## Table of Young's modulus, elastic constant C44, lattice parameter a and Poisson's ratio, crystals of space group I-4m2 that contain tellurium

Calculated values of Young's modulus, elastic constant C44, lattice parameter a and Poisson's ratio for 8 crystals of space group I-4m2 that contain tellurium follow. Method: PBE. Program: VASP.

| crystal | Young's modulus (GPa) | C44 (GPa) | a (Å) | Poisson's ratio |
|---|---|---|---|---|
| Zn5Te2SeS2 | 67.5 | 34 | 4.1162 | 0.2949 |
| Zn3Te2S | 63.5 | 32 | 4.2134 | 0.2888 |
| Zn5Te3Se2 | 61.3 | 31 | 4.2559 | 0.2866 |
| Zn2HgTe2Se | 48.5 | 24 | 4.3722 | 0.3147 |
| Cd5Te2SeS2 | 40.3 | 21 | 4.4415 | 0.3463 |
| Mg3Te2S | 37.6 | 19 | 4.4301 | 0.3419 |
| Cd2HgTe3 | 34.8 | 18 | 4.7006 | 0.3332 |
| MgCd2Te3 | 35.0 | 18 | 4.6661 | 0.3331 |

Range of the Poisson's ratio: from 0.2866 for Zn5Te3Se2 to 0.3463 for Cd5Te2SeS2. In most cases, the Poisson's ratio is higher where the lattice parameter a is larger. Zn5Te3Se2 has a larger lattice parameter a than Zn5Te2SeS2 (4.2559 Å against 4.1162 Å). Its Poisson's ratio is nevertheless lower: 0.2866 against 0.2949. The same holds for Cd2HgTe3 against Cd5Te2SeS2: lattice parameter a 4.7006 Å against 4.4415 Å, hence larger for Cd2HgTe3, while the Poisson's ratio of Cd2HgTe3 (0.3332) is lower than the 0.3463 of Cd5Te2SeS2. Averaged over the 4 crystals that contain zinc, the Poisson's ratio is 0.2963. Averaged over the others, it is 0.3386.

These calculations do not show whether all of these crystals can be made. Some exist only on paper.